Here are 11 crystals of two elements, each with its transverse speed of sound, longitudinal speed of sound, Poisson's ratio and shear modulus as calculated by r2SCAN+D4. The calculations were run in the unnamed code.

| crystal | transverse speed of sound (km/s) | longitudinal speed of sound (km/s) | Poisson's ratio | shear modulus (GPa) |
|---|---|---|---|---|
| BAs (zinc blende) | 5.15 | 7.916 | 0.1339 | 139 |
| GaAs (zinc blende) | 3.01 | 5.105 | 0.2344 | 48 |
| AlAs (zinc blende) | 3.48 | 6.077 | 0.2565 | 45 |
| Bi5Sb3 (R3m) | 1.49 | 2.656 | 0.2708 | 19 |
| InAs (zinc blende) | 2.28 | 4.191 | 0.2903 | 29 |
| BaS2 (C2/c) | 1.95 | 3.920 | 0.3362 | 14 |
| ZnF2 (Pbcn) | 2.65 | 5.594 | 0.3555 | 36 |
| MgS2 (R-3m) | 2.87 | 6.155 | 0.3616 | 20 |
| CuBr (zinc blende) | 1.43 | 3.531 | 0.4018 | 11 |
| HgF2 (fluorite) | 1.44 | 3.780 | 0.4155 | 19 |
| AgBr (zinc blende) | 0.56 | 2.638 | 0.4762 | 2 |

The transverse speed of sound and the shear modulus are broadly linked, in that crystals with a higher transverse speed of sound mostly show a higher shear modulus. Compare BaS2 and HgF2: the transverse speed of sound is higher for BaS2 (1.95 km/s, against 1.44 km/s), while the shear modulus is lower (14 GPa, against 19 GPa).